For 14 point defects in crystals that contain sulfur, we calculated the distance to the site's neighbours and change in volume per atom. The calculations used LDA and were carried out in SIESTA 5.4.2.

```
crystal	crystal structure	defect	mean distance to neighbours (Å)	change in volume (%)
MgPbSeS	R3m	25% Cl	2.9148	-0.981
Sb2S3	R-3m	25% Pb, −0.5% biaxial strain in the (0001) plane	2.8571	-0.441
CdZnS2	Cmc2_1	25% Sb, −2% biaxial strain in the (10-10) plane	2.7564	0.437
W2SeS3	Pmm2	25% Sb	2.6090	8.313
SnSeS	P3m1	16.7% P, +0.75% biaxial strain in the (0001) plane	2.5997	-5.177
Hf2TiSe3S3	P3m1	16.7% As	2.5796	0.045
ReSeS	P-1	25% Cl	2.5588	1.164
WTeS	C2/m	12.5% In	2.5110	3.068
Cd2SeS	P3m1	6.25% Ga	2.4570	0.060
Mo4Se5S3	P3m1	11.1% P	2.4324	-0.710
CuBiSCl2	Cmcm	25% Zn	2.3801	2.743
NbCu3S4	P-43m	25% P	2.3195	-0.379
HgS	zinc blende	Al-doped, cell of 32 atoms	2.3017	-0.812
WS2	P6_3/mmc	25% N, +3% biaxial strain in the (0001) plane	2.0672	-6.344
```

The change in volume per atom and the distance to the site's neighbours do not follow each other in any obvious way.